This brief collects calculated values of electron affinity, ionisation energy and band gap for 13 films that contain antimony. All calculations were done with LDA in CP2K. The crystal structures had been relaxed with r2SCAN before these calculations.

| crystal | crystal structure | film | electron affinity (eV) | ionisation energy (eV) | band gap (eV) |
|---|---|---|---|---|---|
| BSbO4(110) | I4_1/amd | 8.9 Å | 6.858 | 8.305 | 1.4 |
| RbSbF6(11-20) | R-3 | 7.7 Å | 4.842 | 9.980 | 5.1 |
| AlInBSb3(010) | Cm | 6.2 Å | 4.804 | 4.970 | 0.2 |
| In5Sb2As3(100) | I-4m2 | 6.7 Å | 4.579 | 4.735 | 0.2 |
| Na3SbS4(001) | I-43m | 17.8 Å | 4.339 | 6.168 | 1.8 |
| Al2Ga3InSb6(010) | Cm | 19.7 Å | 4.295 | 4.718 | 0.4 |
| Al2GaInSb4(010) | Cm | 11.0 Å | 4.264 | 4.868 | 0.6 |
| In3SbAs2(100) | I-4m2 | 8.8 Å | 4.210 | 4.786 | 0.6 |
| InSb(10-10) | wurtzite | 8.0 Å | 4.096 | 4.779 | 0.7 |
| In5Sb3P2(100) | Imm2 | 4.4 Å | 3.887 | 5.196 | 1.3 |
| CaZn2Sb2(10-11) | P-3m1 | 10.2 Å | 3.876 | 4.203 | 0.3 |
| CaZrNi2Sb2(11-20) | R3m | 8.7 Å | 3.808 | 3.995 | 0.2 |
| NaCdSb(010) | Pnma | 9.4 Å | 3.717 | 3.965 | 0.2 |

Crystals with a larger band gap tend to have a higher ionisation energy as well. One exception is Al2Ga3InSb6(010). Its band gap of 0.4 eV is larger than the 0.2 eV of AlInBSb3(010), but its ionisation energy, 4.718 eV, is lower than that of AlInBSb3(010), 4.970 eV.